PET-OMat-S calculations in UPET 0.3.1 give the defect formation energy and maximum shift of a host atom of the 10 aluminium interstitials in crystals that contain phosphorus listed here.

| crystal | crystal structure | defect | defect formation energy (eV) | max. shift of a host atom (Å) |
|---|---|---|---|---|
| AlGa2InP4 | R3m | Al interstitial, cell of 33 atoms | 2.506 | 2.491 |
| AlGa3P4 | Amm2 | Al interstitial, cell of 33 atoms | 2.734 | 2.318 |
| AlGa2P3 | P3m1 | Al interstitial, cell of 25 atoms | 2.805 | 2.205 |
| AlInAsP | R3m | Al interstitial, cell of 29 atoms | 2.421 | 0.595 |
| Al3AsP2 | Cm | Al interstitial, cell of 25 atoms | 3.357 | 0.227 |
| Al4AsP3 | R3m | Al interstitial, cell of 49 atoms | 3.194 | 0.194 |
| Al2GaIn2P5 | Imm2 | Al interstitial, cell of 31 atoms | 2.812 | 0.158 |
| Al2SbP | P3m1 | Al interstitial, cell of 37 atoms | 2.004 | 0.157 |
| AlP | zinc blende | Al interstitial, cell of 33 atoms | 4.594 | 0.116 |
| Al4Sb3P | P-43m | Al interstitial, cell of 33 atoms | 1.795 | 0.077 |

The defect formation energy is highest for the Al interstitial in AlP and lowest for the Al interstitial in Al4Sb3P, at 4.594 eV and 1.795 eV. The defect formation energy does not follow the maximum shift of a host atom in any clear way here.